The table lists the density, formation energy and minimum direct gap of 10 crystals of space group C2/m that contain oxygen. All values were calculated with r2SCAN in the unnamed plane-wave code.

```
crystal     density (g/cm³)  formation energy (eV/atom)  minimum direct gap (eV)
Sr2HfSnO6              7.01                     -3.0783                     5.01
NbGaO4                 5.04                     -2.5672                     4.30
LiNbO3                 4.07                     -2.7382                     4.20
Sr4TaAlO8              5.96                     -3.2521                     3.65
Y2ScCu3O6              4.89                     -2.5894                     2.77
AlGa2Ag3O6             6.96                     -1.6729                     1.53
Sr4NbRhO8              5.64                     -2.7777                     1.26
Sr4RhSbO8              5.85                     -2.4140                     1.13
NaAu7O4               11.36                     -0.2044                     0.92
InAu7O4               11.60                     -0.0672                     0.88
```

On the whole, the formation energy drops as the minimum direct gap rises, though not in every case. NbGaO4 and Sr4NbRhO8 run the other way. The minimum direct gap of NbGaO4, at 4.30 eV, is larger than the 1.26 eV of Sr4NbRhO8, yet the formation energy of NbGaO4 is higher, at -2.5672 eV/atom against -2.7777 eV/atom. The highest formation energy belongs to InAu7O4 (-0.0672 eV/atom), the lowest formation energy to Sr4TaAlO8 (-3.2521 eV/atom). The mean formation energy is -2.8805 eV/atom among the 4 crystals that contain strontium and -1.6399 eV/atom among the others.